# Calculated values for crystals with the fcc structure: Fermi velocity and mean nearest-neighbour distance

For 7 crystals with the fcc structure, the Fermi velocity and mean nearest-neighbour distance were computed with the unnamed plane-wave code using r2SCAN. The values are collected in the table below.

```json
[
  {"crystal": "Co", "mean Fermi velocity (×10⁵ m/s)": 5.5, "mean nearest-neighbour distance (Å)": 2.48},
  {"crystal": "Ir", "mean Fermi velocity (×10⁵ m/s)": 8.2, "mean nearest-neighbour distance (Å)": 2.72},
  {"crystal": "Pd", "mean Fermi velocity (×10⁵ m/s)": 2.9, "mean nearest-neighbour distance (Å)": 2.76},
  {"crystal": "Pt", "mean Fermi velocity (×10⁵ m/s)": 4.3, "mean nearest-neighbour distance (Å)": 2.79},
  {"crystal": "Al", "mean Fermi velocity (×10⁵ m/s)": 15.4, "mean nearest-neighbour distance (Å)": 2.82},
  {"crystal": "Ag", "mean Fermi velocity (×10⁵ m/s)": 14.7, "mean nearest-neighbour distance (Å)": 2.90},
  {"crystal": "Nb", "mean Fermi velocity (×10⁵ m/s)": 5.4, "mean nearest-neighbour distance (Å)": 2.98}
]
```

At the upper end of the mean nearest-neighbour distance values stands Nb with 2.98 Å. The lower end is held by Co, with 2.48 Å. No clear relation between Fermi velocity and mean nearest-neighbour distance emerges from this table. Between Co and Nb, the Fermi velocity hardly differs (5.5 ×10⁵ m/s compared with 5.4 ×10⁵ m/s), while the mean nearest-neighbour distance differs markedly (2.48 Å compared with 2.98 Å).